**Computed band gaps across crystals that contain gallium**

For 12 crystals that contain gallium, I calculated band gaps with PBE in CP2K 2026.2, and the table collects them. Structures came from an earlier relaxation with r2SCAN. The column for mean atomic mass doesn't depend on the calculations at all, only on the formula. As a rule, PBE underestimates band gaps compared with measurement.

```
crystal	mean atomic mass (u)	band gap (eV)
Sc3GaN4 (C2/m)	32.6	0.534
ScGa3O6 (R32)	35.0	3.147
AlGa2InO6 (Cm)	37.7	2.082
NbGaO4 (P2_1/c)	37.8	1.978
AlGaIn2S6 (P1)	51.9	1.501
AlGaIn6P8 (Amm2)	64.6	0.000
Ga4SbAsP2 (R3m)	67.2	0.000
Al3Ga3Sb4As2 (Cm)	77.2	0.427
Ga5InSbAs5 (P3m1)	80.0	0.000
AlGa2Sb3 (P3m1)	88.6	0.273
LaGa2Pd2 (I4/mmm)	98.2	0.000
YTaGa3Ag3 (P-4m2)	100.3	0.000
```

The 3 crystals that contain oxygen have a mean band gap of 2.402 eV, the others one of 0.304 eV. Mostly, the crystals with a higher mean atomic mass show a smaller band gap. Not every crystal follows the trend. For AlGa2Sb3 the mean atomic mass is 88.6 u, higher than the 64.6 u of AlGaIn6P8, and still its band gap (0.273 eV) is larger than that of AlGaIn6P8 (0.000 eV).